Each row holds one of 10 titanium-doped crystals. The columns give maximum gap near the Fermi level, maximum atomic spin moment and substitution energy. The values come from calculations with PBEsol in the unnamed plane-wave code.

```
crystal    crystal structure                             defect  max. gap near the Fermi level (eV)  max. spin moment of an atom (μB)  substitution energy (eV)
LaYNb2O8                  C2         Ti-doped, cell of 24 atoms                               3.461                              0.13                       1.7
Ba4Ta2O9              P6_3/m         Ti-doped, cell of 30 atoms                               3.987                              0.17                       2.2
BaMoO4                I4_1/a         Ti-doped, cell of 24 atoms                               3.541                              0.42                       2.6
InBiO3                   R3c         Ti-doped, cell of 40 atoms                               2.576                              0.54                      -2.8
GaIn3P4                 Amm2         Ti-doped, cell of 32 atoms                               0.830                              0.55                      -0.1
CaAl2O4               P2_1/m         Ti-doped, cell of 56 atoms                               3.716                              0.62                       1.4
Y2O3                   P-3m1         Ti-doped, cell of 45 atoms                               3.643                              0.69                       2.8
Bi4Sb2Te9                  –  Ti-doped, sheet, cell of 30 atoms                               0.566                              0.70                      -0.9
MgSe             zinc blende         Ti-doped, cell of 54 atoms                               2.457                              1.44                       1.9
ZrVF6                  Fm-3m         Ti-doped, cell of 32 atoms                               0.278                              2.07                      -0.9
```

At 2.8 eV, Ti-doped Y2O3 has the highest substitution energy in the table. At the other end stands Ti-doped InBiO3, with -2.8 eV. The table shows a tendency. As the substitution energy grows, the maximum gap near the Fermi level mostly grows as well. Compare Ti-doped BaMoO4 with Ti-doped CaAl2O4. The substitution energy of Ti-doped BaMoO4 is higher: 2.6 eV against 1.4 eV. The maximum gap near the Fermi level of Ti-doped BaMoO4 is smaller: 3.541 eV against 3.716 eV. The tendency also fails for Ti-doped GaIn3P4 and Ti-doped InBiO3. Ti-doped GaIn3P4 has the higher substitution energy, with -0.1 eV compared with -2.8 eV. Its maximum gap near the Fermi level of 0.830 eV is nonetheless smaller than the value of 2.576 eV for Ti-doped InBiO3. All defects here carry no charge. Atoms are exchanged with the pure elements in the energy reference.